## Table of density of states near the Fermi level and mean nearest-neighbour distance for films with (11-20) faces

The density of states near the Fermi level and mean nearest-neighbour distance of 17 films with (11-20) faces were calculated with PBE, using VASP, and are collected in the table.

```
crystal          crystal structure                    film  DOS within 0.2 eV of the Fermi level (states/eV per atom)  mean nearest-neighbour distance (Å)
AgAu(11-20)                      –  9 Å, Ag at the surface                                                       0.32                                2.844
InAgAu3(11-20)                P3m1                   4.6 Å                                                       0.28                                2.797
PdTe(11-20)              NiAs type                   8.4 Å                                                       0.53                                2.714
RuMo(11-20)                   R-3m                   6.9 Å                                                       1.20                                2.617
NiPt(11-20)                   R-3m                   8.1 Å                                                       1.65                                2.553
AlRuW(11-20)                  P3m1                   5.7 Å                                                       0.82                                2.544
CoRh(11-20)                   R-3m                   5.3 Å                                                       1.32                                2.480
FeCo(11-20)                WC type                   7.5 Å                                                       0.95                                2.413
NbN(11-20)                 WC type                  11.8 Å                                                       0.43                                2.177
TaN(11-20)                       –  9 Å, Ta at the surface                                                       0.53                                2.162
Ta3W2C5(11-20)                   –   8 Å, W at the surface                                                       0.60                                2.130
TaVC(11-20)                   P3m1                   6.1 Å                                                       1.02                                2.026
NbVN2(11-20)                 P-6m2                   4.3 Å                                                       0.89                                2.008
Si3C(11-20)                    R3m                   6.8 Å                                                       0.26                                1.988
MgPtO2(11-20)                 R-3m                   5.9 Å                                                       1.07                                1.950
TaSiC2(11-20)                 P3m1                   4.8 Å                                                       0.31                                1.895
V3Mo2B10(11-20)                  –  8 Å, Mo at the surface                                                       0.43                                1.895
```

At 1.65 states/eV per atom, the density of states near the Fermi level of NiPt(11-20) is the highest in the table. That of Si3C(11-20), 0.26 states/eV per atom, is the lowest. The density of states near the Fermi level does not follow the mean nearest-neighbour distance in any evident way in these data. NbVN2(11-20) and Si3C(11-20) have nearly the same mean nearest-neighbour distance (2.008 Å and 1.988 Å) but clearly different densities of states near the Fermi level (0.89 states/eV per atom and 0.26 states/eV per atom).